**Calculated effective hole mass and band gap across crystals of three elements**

Here we have 8 crystals of three elements. Their effective hole mass and band gap were computed with rSCAN, using VASP. Before these calculations, the crystal structures were relaxed with a different method, r2SCAN+D3(BJ). The formula alone gives the mean atomic mass, so that column does not depend on the calculations.

```
crystal    structure  hole mass (mₑ)  band gap (eV)  mean atomic mass (u)
Hf2SnS6         C2/m            0.93            1.0                    74
Sb4Se3S3      P2_1/m            0.84            1.0                    82
Sc6Te7Se2       C2/m            0.31            0.9                    88
Hf3Se5S           R3            0.35            0.9                   107
MgSn5O6           Pm            0.86            0.8                    59
Bi6Te7Se2       C2/m            0.20            0.7                   154
Hf2TiS6         C2/m            0.69            0.7                    66
Sb6Te7Se2       C2/m            0.11            0.3                   119
```

The largest effective hole mass in the table belongs to Hf2SnS6 (0.93 mₑ), the smallest to Sb6Te7Se2 (0.11 mₑ). On the whole, a crystal with a higher mean atomic mass usually has a smaller effective hole mass. The tendency does not hold for Hf2SnS6 and MgSn5O6. The mean atomic mass is 74 u for Hf2SnS6 and 59 u for MgSn5O6, while the effective hole mass is 0.93 mₑ and 0.86 mₑ respectively, so the effective hole mass of Hf2SnS6 is larger.